Selected crystals that contain silicon and their calculated density, transverse speed of sound and formation energy

The following table presents the density, transverse speed of sound and formation energy of 10 crystals that contain silicon, as calculated with r2SCAN using the unnamed plane-wave code.

| crystal | structure | density (g/cm³) | transverse speed of sound (km/s) | formation energy (eV/atom) |
|---|---|---|---|---|
| Hf2SiGeO8 | Cmmm | 7.7 | 4.152 | -2.92 |
| PdPt3Si4 | Pm | 11.1 | 2.612 | -0.65 |
| TiSiO4 | Cmmm | 4.3 | 6.147 | -3.04 |
| Si7Ge | Pm | 2.7 | 4.939 | 0.02 |
| La2Si3N4O3 | P-42_1m | 5.0 | 4.236 | -2.32 |
| NiSi2 | fluorite | 4.9 | 3.490 | -0.35 |
| ZnSiN2 | R3m | 4.8 | 4.555 | -0.64 |
| Ag2HgSiTe4 | I-42m | 6.3 | 1.516 | -0.14 |
| Hf3TaSiGe | Aem2 | 12.5 | 3.019 | -0.69 |
| Si3Ge4Sn | P-43m | 4.5 | 3.492 | 0.06 |

The transverse speed of sound and the density vary largely in opposite directions: a higher transverse speed of sound usually coincides with a lower density. A counterexample is provided by Hf2SiGeO8 and NiSi2. With a transverse speed of sound of 4.152 km/s, Hf2SiGeO8 exceeds the 3.490 km/s of NiSi2 in this respect, yet its density is higher: 7.7 g/cm³, as opposed to 4.9 g/cm³ for NiSi2. Another exception concerns La2Si3N4O3, whose transverse speed of sound of 4.236 km/s is higher than the 3.492 km/s of Si3Ge4Sn, while its density of 5.0 g/cm³ is nonetheless higher than the 4.5 g/cm³ of Si3Ge4Sn. The 3 crystals that contain oxygen have a mean transverse speed of sound of 4.845 km/s, while the remaining crystals have a mean of 3.375 km/s. The highest transverse speed of sound in the table belongs to TiSiO4, with 6.147 km/s. The lowest transverse speed of sound is that of Ag2HgSiTe4, with 1.516 km/s.